Computed ionisation energy and electron affinity for a set of films that contain zinc

Using LDA as implemented in GPAW 26.7.0, we computed the ionisation energy and electron affinity of 7 films that contain zinc, and the table shows them side by side. These calculations start from structures that had already been relaxed with PBEsol.

| crystal | crystal structure | film | ionisation energy (eV) | electron affinity (eV) |
|---|---|---|---|---|
| BaZnAsF(100) | P4/nmm | 6.3 Å | 3.7 | 3.11 |
| ZnGeN2(010) | Pna2_1 | 9.6 Å | 6.4 | 4.70 |
| ZnO(10-10) | wurtzite | 11.2 Å | 6.2 | 5.32 |
| ZnCdTe2(11-20) | R3m | 4.4 Å | 5.5 | 3.26 |
| RbKZn2P2(11-20) | – | 8 Å, Rb at the surface | 3.5 | 2.42 |
| CdZnS2(11-20) | R3m | 7.9 Å | 6.3 | 4.39 |
| ZnS(110) | zinc blende | 7.6 Å | 6.3 | 3.90 |

- Crystals with a higher ionisation energy tend to have a larger electron affinity as well.
- One pair that goes against it is CdZnS2(11-20) and ZnO(10-10). Although CdZnS2(11-20) has the higher ionisation energy, 6.3 eV compared with 6.2 eV, its electron affinity of 4.39 eV is smaller than the 5.32 eV of ZnO(10-10).
- The largest electron affinity in the table belongs to ZnO(10-10), at 5.32 eV, and the smallest electron affinity to RbKZn2P2(11-20), at 2.42 eV.